We look at 8 crystals of space group P-3m1 in this table. The columns hold the volume per atom and band gap. Every value was calculated with VASP 6.6.1 using revPBE.

| crystal | volume per atom (Å³) | band gap (eV) |
|---|---|---|
| Sr3MgNb2O9 | 13.4 | 2.794 |
| MgNb2Pb3O9 | 13.8 | 2.712 |
| Y2O3 | 14.0 | 4.188 |
| Ba3MgNb2O9 | 14.4 | 2.784 |
| Zn2PbSe2S | 22.1 | 0.000 |
| Mg2PbSe2S | 23.3 | 1.187 |
| Cd2PbSe2S | 25.3 | 0.317 |
| Hg2PbSe2S | 25.9 | 0.000 |

Now compare band gap and volume per atom. Crystals with a larger band gap mostly have a smaller volume per atom. This is a tendency, not a strict rule. The trend does not hold for every pair. Compare Cd2PbSe2S with Zn2PbSe2S. The band gap of Cd2PbSe2S is 0.317 eV, that of Zn2PbSe2S is 0.000 eV. But the volume per atom of Cd2PbSe2S is larger, at 25.3 Å³ against 22.1 Å³.

Keep in mind that not every crystal here has been made. Some exist only on paper, and the calculations cannot tell which.